## Computed mean nearest-neighbour distance and ionisation energy of films with (100) faces

What follows is a table of 9 films with (100) faces with their mean nearest-neighbour distance and ionisation energy. None of the values is measured. All were calculated at the PBEsol level using the unnamed plane-wave code.

```
crystal         crystal structure    film  mean nearest-neighbour distance (Å)  ionisation energy (eV)
KAgTe(100)                 P4/nmm   7.1 Å                               2.9546                    3.69
K2Na3Cl5(100)              I4/mmm   8.4 Å                               2.8124                    6.04
BaAgSeF(100)               P4/nmm   8.6 Å                               2.5570                    3.81
In3AsP2(100)                 Imm2   8.4 Å                               2.5404                    5.13
Ag2GeTeS2(100)               Imm2   6.2 Å                               2.3462                    5.21
Ag2S3(100)                   Fdd2  15.0 Å                               2.2174                    5.28
Li3PS4(100)                 I-42m   8.3 Å                               2.1526                    5.75
ZrO2(100)                  Pca2_1   7.9 Å                               2.0185                    7.34
ZrTiO4(100)                  Pmma   5.8 Å                               1.9142                    6.45
```

No crystal in the table exceeds KAgTe(100) in mean nearest-neighbour distance, which reaches 2.9546 Å there, and none falls below ZrTiO4(100), at 1.9142 Å. The mean nearest-neighbour distance and the ionisation energy tend to run against each other. Where the mean nearest-neighbour distance is larger, the ionisation energy is mostly lower. K2Na3Cl5(100) does not fit this tendency: its mean nearest-neighbour distance is larger than that of Ag2GeTeS2(100) (2.8124 Å against 2.3462 Å), yet its ionisation energy is higher (6.04 eV against 5.21 eV).